I used GPAW with HSE06@PBE to calculate the minimum direct gap, electron affinity and ionisation energy of 10 films with (001) faces that contain oxygen, and the table lists the results. All structures had first been relaxed using PBE.

```
crystal       crystal structure    film  minimum direct gap (eV)  electron affinity (eV)  ionisation energy (eV)
Li2SO4(001)              P2_1/c   8.0 Å                    7.445                    0.93                    8.34
Li2CO3(001)                C2/c   5.8 Å                    6.807                    0.77                    7.43
ZrO2(001)              I4_1/amd   8.1 Å                    5.330                    1.96                    7.15
BaO2(001)                I4/mmm  13.8 Å                    4.069                    1.65                    5.72
BiAsO4(001)              I4_1/a  11.9 Å                    3.966                    4.54                    8.31
MgTa2O6(001)           P4_2/mnm   4.6 Å                    3.647                    5.18                    8.83
Al4GeO8(001)               C2/m   7.6 Å                    3.406                    4.53                    7.93
AlGaO3(001)                C2/m  11.2 Å                    3.200                    5.25                    8.37
GeSnO4(001)              P2_1/c   5.1 Å                    2.648                    6.12                    8.77
LiInO2(001)            I4_1/amd   4.8 Å                    2.492                    4.47                    6.53
```

The minimum direct gap is largest for Li2SO4(001) and smallest for LiInO2(001), with values of 7.445 eV and 2.492 eV. The table shows a general trend of smaller electron affinities in crystals with larger minimum direct gaps. The tendency does not hold for MgTa2O6(001) and LiInO2(001). The minimum direct gap is 3.647 eV for MgTa2O6(001) and 2.492 eV for LiInO2(001), so it is larger for MgTa2O6(001), whereas the electron affinity of MgTa2O6(001) (5.18 eV) is larger than that of LiInO2(001) (4.47 eV).